## Densities of states near the Fermi level of crystals of space group C222 from calculation

Calculations with PBEsol in GPAW 26.7.0 provided the densities of states near the Fermi level of the 7 crystals of space group C222 listed here. The structures used here had been relaxed with PBE in a previous step. Mean atomic masses are obtained from the chemical formula, not from the calculations.

| crystal | DOS within 0.2 eV of the Fermi level (states/eV per atom) | mean atomic mass (u) |
|---|---|---|
| AuSn8Sb | 0.498 | 126.8 |
| Ta2NbGe6 | 0.394 | 99.0 |
| Zr2Ni2IrRuSi4 | 0.524 | 70.5 |
| NbW2Si6 | 0.254 | 69.9 |
| Ta2MoSi6 | 0.316 | 69.6 |
| WGe2O6 | 0.192 | 47.2 |
| Ti2NbSi6 | 0.306 | 39.7 |

Zr2Ni2IrRuSi4 shows the highest density of states near the Fermi level in the table, 0.524 states/eV per atom, while WGe2O6 shows the lowest, 0.192 states/eV per atom. In general, the density of states near the Fermi level is higher where the mean atomic mass is higher. AuSn8Sb does not follow this tendency: its mean atomic mass is higher than that of Zr2Ni2IrRuSi4 (126.8 u compared with 70.5 u), yet its density of states near the Fermi level is lower (0.498 states/eV per atom compared with 0.524 states/eV per atom). The mean atomic mass hardly distinguishes Zr2Ni2IrRuSi4 from Ta2MoSi6, at 70.5 u and 69.6 u. The density of states near the Fermi level, at 0.524 states/eV per atom and 0.316 states/eV per atom, does.